This table covers 9 indium-doped crystals. For each, it gives the substitution energy, change in volume per atom and distance to the site's neighbours, calculated with SevenNet-l3i5 in SevenNet 0.13.0.

| crystal | crystal structure | defect | substitution energy (eV) | change in volume (%) | mean distance to neighbours (Å) |
|---|---|---|---|---|---|
| CaSnF6 | R-3 | In-doped, cell of 32 atoms | 2.4 | 2.44 | 2.108 |
| Si7Ge | Amm2 | In-doped, cell of 32 atoms | 1.0 | 1.62 | 2.554 |
| Nb3W | Fm-3m | In-doped, cell of 32 atoms | 0.9 | 0.65 | 2.914 |
| SiGe11 | P3m1 | In-doped, cell of 48 atoms | 0.4 | 1.41 | 2.643 |
| Cd3Hg2Te5 | R3m | In-doped, cell of 30 atoms | 0.3 | 0.42 | 2.886 |
| ZnCdTe2 | P3m1 | In-doped, cell of 36 atoms | 0.2 | 0.01 | 2.845 |
| Cd2HgS3 | Imm2 | In-doped, −0.75% biaxial strain in the (001) plane, cell of 30 atoms | 0.1 | -0.01 | 2.511 |
| CdS | Imm2 | In-doped, −1% biaxial strain in the (110) plane, cell of 32 atoms | 0.1 | -0.04 | 2.505 |
| PbO2 | Pa-3 | In-doped, cell of 24 atoms | -0.6 | -0.38 | 2.226 |

The substitution energy largely follows the change in volume per atom. Crystals with a larger change in volume per atom mostly show a higher substitution energy. In-doped SiGe11 and In-doped Nb3W go against this trend. The change in volume per atom of In-doped SiGe11 is larger (1.41 % against 0.65 %). Yet its substitution energy is lower: 0.4 eV against 0.9 eV. The substitution energy ranges from -0.6 eV for In-doped PbO2 to 2.4 eV for In-doped CaSnF6. Defect energies are for neutral defects, with atoms exchanged with the pure elements.